The following table gathers 8 crystals that contain lanthanum, together with their mean nearest-neighbour distance, density of states near the Fermi level and Fermi velocity as calculated at the rSCAN level in VASP 6.6.1. Keep in mind that the mean atomic mass needs no calculation at all: the formula alone determines it.

```
crystal,mean nearest-neighbour distance (Å),DOS within 0.2 eV of the Fermi level (states/eV per atom),mean atomic mass (u),mean Fermi velocity (×10⁵ m/s)
LaH2 (fluorite),2.45,0.3,47.0,5.338
LaO (rock salt),2.57,0.5,77.5,7.122
LiLaAg2 (P4/mmm),3.12,0.6,90.4,5.304
LaAg (CsCl type),3.30,0.9,123.4,5.222
LaZn (CsCl type),3.25,1.0,102.1,4.062
LaMg (CsCl type),3.44,1.0,81.6,3.456
LaN2 (fluorite),2.52,1.4,55.6,3.113
LaI2 (fluorite),3.39,2.0,130.9,1.318
```

The mean nearest-neighbour distance is largest for LaMg, at 3.44 Å, and smallest for LaH2, at 2.45 Å. On the whole, the mean atomic mass rises along with the mean nearest-neighbour distance: where the mean nearest-neighbour distance is larger, the mean atomic mass is usually higher too. You can see an exception in LaMg and LaAg: LaMg has the larger mean nearest-neighbour distance of the two, 3.44 Å compared with 3.30 Å, and still its mean atomic mass (81.6 u) is lower than that of LaAg (123.4 u).